Overview of the calculated density of states near the Fermi level, minimum optical phonon frequency and maximum zone-centre phonon frequency without LO shift of crystals that contain copper

Listed below are the density of states near the Fermi level, minimum optical phonon frequency and maximum zone-centre phonon frequency without LO shift of 16 crystals that contain copper, as calculated with r2SCAN using the unnamed code.

| crystal | DOS within 0.2 eV of the Fermi level (states/eV per atom) | min. optical phonon at Γ (cm⁻¹) | max. phonon at Γ, no LO shift (cm⁻¹) |
|---|---|---|---|
| CuSnPF (P4/mmm) | 0.13 | -51.1 | 381.92 |
| Cu2HgPbTe4 (I-42m) | 0.24 | 36.1 | 162.45 |
| TlCuTe2 (I-42d) | 0.08 | 37.9 | 167.82 |
| Cu3SbTe4 (I-42m) | 0.30 | 53.4 | 172.55 |
| ZnCu2PbSe4 (I-42m) | 0.28 | 55.9 | 218.68 |
| In4CuAg (I422) | 0.37 | 57.4 | 184.05 |
| ZnCu2PbS4 (I-42m) | 0.26 | 69.8 | 315.35 |
| La2CdCu (P4/mmm) | 0.91 | 70.6 | 109.01 |
| ZnCu2PbS4 (I-4) | 0.24 | 72.8 | 299.06 |
| CuAgIrRu (P4mm) | 0.58 | 92.2 | 248.91 |
| AlCuIr (P3m1) | 0.40 | 94.1 | 373.49 |
| Ta2AlCu (P4/mmm) | 0.69 | 95.3 | 312.90 |
| Al2CuAg (Heusler) | 0.36 | 99.7 | 239.79 |
| Nb2CuRu (I4/mmm) | 0.72 | 150.9 | 246.60 |
| Ti2Cu (I4/mmm) | 0.47 | 165.4 | 298.90 |
| Li3Cu (Cu3Au type) | 0.34 | 188.0 | 428.82 |

With 0.91 states/eV per atom, La2CdCu has the highest density of states near the Fermi level of all crystals in the table, whereas the density of states near the Fermi level of TlCuTe2 is lowest, at 0.08 states/eV per atom. In general, a higher density of states near the Fermi level is accompanied by a higher minimum optical phonon frequency. Counter to this tendency, the minimum optical phonon frequency of La2CdCu (70.6 cm⁻¹) is lower than that of Li3Cu (188.0 cm⁻¹), even though the density of states near the Fermi level of La2CdCu is higher (0.91 states/eV per atom vs 0.34 states/eV per atom). Averaged over the 3 crystals that contain tellurium, the density of states near the Fermi level is 0.21 states/eV per atom. For the other crystals, the average is 0.44 states/eV per atom.

The phonon frequencies are tabulated with imaginary modes given as negative numbers. If one of these occurs, the structure is not stable in this form.